# Worked example with crystals of space group Imm2 that contain phosphorus: band gaps

In this example, VASP and rSCAN were used to calculate the band gaps for 6 crystals of space group Imm2 that contain phosphorus, and the results are collected in the table below. The structures used here were relaxed beforehand with a different method, PBEsol. Only the mean atomic mass is not calculated here. It is simply derived from the formula of each crystal.

| crystal | mean atomic mass (u) | band gap (eV) |
|---|---|---|
| TaNbP2 | 84.0 | 0.0 |
| Ga2InAs2P | 72.5 | 0.8 |
| GaIn4P5 | 68.4 | 1.2 |
| AlGa2InAsP3 | 56.1 | 1.2 |
| Al5As2P3 | 37.8 | 1.8 |
| Al2Ga3P5 | 41.8 | 1.9 |

- Looking down the column, Al2Ga3P5 has the largest band gap in the table (1.9 eV), while TaNbP2 has the smallest (0.0 eV).
- As a general pattern, the band gap tends to be smaller where the mean atomic mass is higher. Some crystals may not follow it.
- Not every pair follows it. Compare Al2Ga3P5 and Al5As2P3: the mean atomic mass of Al2Ga3P5 is 41.8 u, that of Al5As2P3 is 37.8 u, but for the band gap we find 1.9 eV for Al2Ga3P5 and 1.8 eV for Al5As2P3, so the band gap of Al2Ga3P5 is larger.
- On average, the band gap is 1.6 eV for the 3 crystals that contain aluminium and 0.7 eV for the remaining ones.